## Density, maximum zone-centre phonon frequency without LO shift, formation energy and volume per atom of crystals that contain lithium

For 15 crystals that contain lithium, density, maximum zone-centre phonon frequency without LO shift, formation energy and volume per atom were calculated with WC, using SIESTA. The results are collected below.

<table>
<tr><th>crystal</th><th>structure</th><th>density (g/cm³)</th><th>max. phonon at Γ, no LO shift (cm⁻¹)</th><th>formation energy (eV/atom)</th><th>volume per atom (Å³)</th></tr>
<tr><td>BaLi2O2</td><td>I4_1/amd</td><td>3.86</td><td>740.3</td><td>−2.09</td><td>15.8</td></tr>
<tr><td>NaLiS2</td><td>P6_3/mmc</td><td>2.01</td><td>463.9</td><td>−0.98</td><td>19.5</td></tr>
<tr><td>Li2HgSiSe4</td><td>I-42m</td><td>4.92</td><td>445.0</td><td>−0.77</td><td>23.6</td></tr>
<tr><td>LiIn2Pd</td><td>Heusler</td><td>8.04</td><td>331.1</td><td>−0.47</td><td>17.7</td></tr>
<tr><td>LiAgSnSb2</td><td>P-4m2</td><td>5.74</td><td>276.5</td><td>−0.10</td><td>27.6</td></tr>
<tr><td>Li2CrSe2</td><td>P-4m2</td><td>3.54</td><td>412.3</td><td>−0.77</td><td>21.0</td></tr>
<tr><td>Li4AsH</td><td>I4_1/a</td><td>1.91</td><td>956.4</td><td>−0.56</td><td>15.0</td></tr>
<tr><td>LiPSe2</td><td>P4/mmm</td><td>4.47</td><td>378.2</td><td>−0.44</td><td>18.2</td></tr>
<tr><td>LiAlS2</td><td>P3m1</td><td>2.05</td><td>560.6</td><td>−1.17</td><td>19.8</td></tr>
<tr><td>Li2NbSe2</td><td>P-4m2</td><td>4.18</td><td>410.5</td><td>−0.56</td><td>21.0</td></tr>
<tr><td>LiHg2Bi</td><td>Heusler</td><td>11.01</td><td>178.8</td><td>−0.19</td><td>23.3</td></tr>
<tr><td>Li2La</td><td>cubic Laves</td><td>3.35</td><td>373.2</td><td>0.11</td><td>25.2</td></tr>
<tr><td>Li2As2C</td><td>I4/mmm</td><td>2.18</td><td>1005.5</td><td>0.28</td><td>26.8</td></tr>
<tr><td>LiInO</td><td>P4/mmm</td><td>5.65</td><td>382.0</td><td>−1.19</td><td>13.5</td></tr>
<tr><td>Li2AgF3</td><td>P6_3/mcm</td><td>4.60</td><td>534.4</td><td>−2.31</td><td>10.7</td></tr>
</table>

A higher maximum zone-centre phonon frequency without LO shift tends to come with a lower density. Li2HgSiSe4 and Li2La go against this. Li2HgSiSe4 has the higher maximum zone-centre phonon frequency without LO shift (445.0 cm⁻¹ against 373.2 cm⁻¹), yet its density, 4.92 g/cm³, is higher than that of Li2La, 3.35 g/cm³. At 1005.5 cm⁻¹, the maximum zone-centre phonon frequency without LO shift of Li2As2C is the highest in the table. At 178.8 cm⁻¹, that of LiHg2Bi is the lowest.